**Computed volume per atom, maximum zone-centre phonon frequency without LO shift and minimum optical phonon frequency across crystals of space group P4/mmm**

For 10 crystals of space group P4/mmm, we calculated volume per atom, maximum zone-centre phonon frequency without LO shift and minimum optical phonon frequency with MACE-MPA-0, using MACE. The results are given in the following table. Only the mean atomic mass is not a calculated quantity here. It is fixed by the formula.

| crystal | mean atomic mass (u) | volume per atom (Å³) | max. phonon at Γ, no LO shift (cm⁻¹) | min. optical phonon at Γ (cm⁻¹) |
|---|---|---|---|---|
| Rb2ScTa2O8 | 54.29 | 16.5 | 840.5 | -299 |
| La2YAlO6 | 48.97 | 13.6 | 795.4 | -255 |
| La2YScO6 | 50.77 | 14.9 | 753.8 | -239 |
| BaSrZr2O6 | 50.34 | 15.1 | 751.4 | -58 |
| CdSn3O4 | 66.57 | 16.7 | 330.8 | -282 |
| ZnCr2Ni3 | 57.58 | 11.5 | 259.3 | 59 |
| LiBi | 107.96 | 24.1 | 236.5 | 158 |
| Nb4Cu3Ir | 94.31 | 15.3 | 224.2 | 75 |
| ZnPd | 85.90 | 14.5 | 175.8 | 148 |
| CdPb3Te2S2 | 131.67 | 30.2 | 161.5 | -96 |

Among these crystals, Rb2ScTa2O8 has the highest maximum zone-centre phonon frequency without LO shift (840.5 cm⁻¹), while CdPb3Te2S2 has the lowest (161.5 cm⁻¹). There is a general tendency for the mean atomic mass to be lower in crystals whose maximum zone-centre phonon frequency without LO shift is higher. Against this trend, Rb2ScTa2O8 has a higher maximum zone-centre phonon frequency without LO shift than BaSrZr2O6 (840.5 cm⁻¹ versus 751.4 cm⁻¹), and still the mean atomic mass of Rb2ScTa2O8 is higher: 54.29 u against 50.34 u. Averaged over the 5 crystals that contain oxygen, the maximum zone-centre phonon frequency without LO shift is 694.4 cm⁻¹. For the remaining crystals the average is 211.5 cm⁻¹.

When reading the phonon table, treat each negative frequency as an imaginary one. A structure with an imaginary frequency is not stable in this form.